This table holds calculated lattice parameter c, volume per atom, band gap and density for 7 crystals with the rutile structure. The method was rSCAN, and the program was VASP.

```
crystal   c (Å)  volume per atom (Å³)  band gap (eV)  density (g/cm³)
TiO2     2.9577                 10.40           2.15              4.2
IrO2     3.1735                 10.71           0.00             11.6
SnO2     3.1955                 12.03           1.73              6.9
HfO2     3.2027                 12.34           4.53              9.4
ZrO2     3.2551                 12.82           4.09              5.3
IrS2     3.6935                 17.62           0.00              8.1
IrSe2    3.9047                 20.83           0.00              9.3
```

Of all entries, IrSe2 has the largest lattice parameter c (3.9047 Å) and TiO2 the smallest (2.9577 Å). Ranking the crystals by lattice parameter c gives the same sequence as ranking them by volume per atom. The 3 crystals that contain iridium have a mean lattice parameter c of 3.5906 Å, the others one of 3.1528 Å.